# A table of electron–phonon coupling constant, Debye temperature and basal-plane phonon-limited resistivity at 300 K for crystals of four elements

Each of the 8 crystals of four elements in this table has its electron–phonon coupling constant, Debye temperature and basal-plane phonon-limited resistivity at 300 K from a PBEsol calculation run in the unnamed plane-wave code.

```
crystal            electron–phonon coupling λ  elastic Debye temperature (K)  basal-plane phonon-limited resistivity at 300 K (μΩ cm)
Hf2NbC2N (P3m1)                         0.768                          591.2                                                    39.06
Hf2TaC2N (P3m1)                         0.730                          545.2                                                    28.07
Al3NiPtIr (P4mm)                        0.514                          368.5                                                    13.71
Zr2HfNbN4 (P-6m2)                       0.508                          613.4                                                    94.55
Zr2HfCN2 (I4/mmm)                       0.484                          640.6                                                    11.60
TaNb2CN2 (P-6m2)                        0.281                          664.9                                                    12.77
TiTaVN3 (P-6)                           0.275                          665.2                                                    32.26
Nb4MoC2N3 (P-6m2)                       0.245                          742.1                                                    19.77
```

- Crystals with a higher Debye temperature tend to have a smaller electron–phonon coupling constant.
- One pair that goes against it is Hf2NbC2N and Al3NiPtIr. Although Hf2NbC2N has the higher Debye temperature, 591.2 K compared with 368.5 K, its electron–phonon coupling constant of 0.768 is larger than the 0.514 of Al3NiPtIr.
- Averaged over the 4 crystals that contain niobium, the Debye temperature comes to 652.9 K. For the others it is 554.9 K.

Not all of these crystals are known to be makeable. Calculations like these cannot settle that, and some of the crystals exist only on paper.